## Computed change in volume per atom and distance to the site's neighbours of carbon-doped crystals

For 8 carbon-doped crystals, the table reports the change in volume per atom and distance to the site's neighbours. These are calculated values: UPET 0.3.1 was used with PET-OMat-S throughout.

```
crystal     crystal structure                                                               defect  change in volume (%)  mean distance to neighbours (Å)
Si3N4                  P6_3/m                                            C-doped, cell of 42 atoms                 0.886                           1.8066
ZnSiN2                   P3m1  C-doped, +3.6% biaxial strain in the (0001) plane, cell of 36 atoms                 0.247                           1.7572
GeS                       R3m    C-doped, −3% biaxial strain in the (0001) plane, cell of 32 atoms                -0.179                           1.7409
InAs                 wurtzite    C-doped, −2% biaxial strain in the (0001) plane, cell of 36 atoms                -1.632                           2.2316
Nb4As3P                    C2                                            C-doped, cell of 32 atoms                -2.142                           2.3981
Si3Ge                     R3m  C-doped, +1.5% biaxial strain in the (0001) plane, cell of 28 atoms                -2.431                           2.0217
Al3Ga3P2N4                 Cm                                            C-doped, cell of 36 atoms                -2.670                           2.0358
SiO2                      R32                                            C-doped, cell of 27 atoms                -7.187                           1.3997
```

Of all crystals in the table, C-doped Nb4As3P has the largest distance to the site's neighbours (2.3981 Å) and C-doped SiO2 the smallest (1.3997 Å). Knowing the change in volume per atom of a crystal in this set does not tell you much about its distance to the site's neighbours.